For 14 crystals of space group C2/m, the table reports density and maximum zone-centre phonon frequency without LO shift as obtained from calculations with PET-OMAD-S. These calculations were carried out in UPET 0.3.1. Unlike the other columns, the mean atomic mass comes from the formula alone.

```
crystal    mean atomic mass (u)  density (g/cm³)  max. phonon at Γ, no LO shift (cm⁻¹)
Ba2Nb2O7                   52.0            4.298                                   870
YAl2InN4                   39.2            6.029                                   644
Zr6C5                      55.2            6.553                                   633
TiMo3N4                    49.0            8.378                                   605
HfMoN2                     75.6           11.637                                   603
Y6AlGaN8                   46.4            5.977                                   599
TaWSi2Ge2                  94.4           10.708                                   342
Zr2V2ReW                  109.1           10.771                                   326
Ti3Mo4                     75.3            8.109                                   274
Cu3BiSe4                   89.4            7.541                                   243
TaNbGa6                    86.5            9.315                                   229
Pd2Pt3                    159.6           17.943                                   205
Pt2RuTe6                  139.6            9.622                                   198
Sn3Sb2Te6                 124.1            6.520                                   123
```

The data show a tendency for the maximum zone-centre phonon frequency without LO shift and the mean atomic mass to move in opposite directions. A crystal with a higher maximum zone-centre phonon frequency without LO shift mostly has a lower mean atomic mass. A counterexample is found in Zr6C5 and Y6AlGaN8. With 633 cm⁻¹ against 599 cm⁻¹, Zr6C5 has the higher maximum zone-centre phonon frequency without LO shift. With 55.2 u against 46.4 u, its mean atomic mass is still higher than that of Y6AlGaN8. Crystals that contain nitrogen number 4 in this table. Their mean maximum zone-centre phonon frequency without LO shift is 613 cm⁻¹, compared with 344 cm⁻¹ for the others. Ba2Nb2O7 shows the highest maximum zone-centre phonon frequency without LO shift in the table, with 870 cm⁻¹. Sn3Sb2Te6 lies at the other end, with 123 cm⁻¹.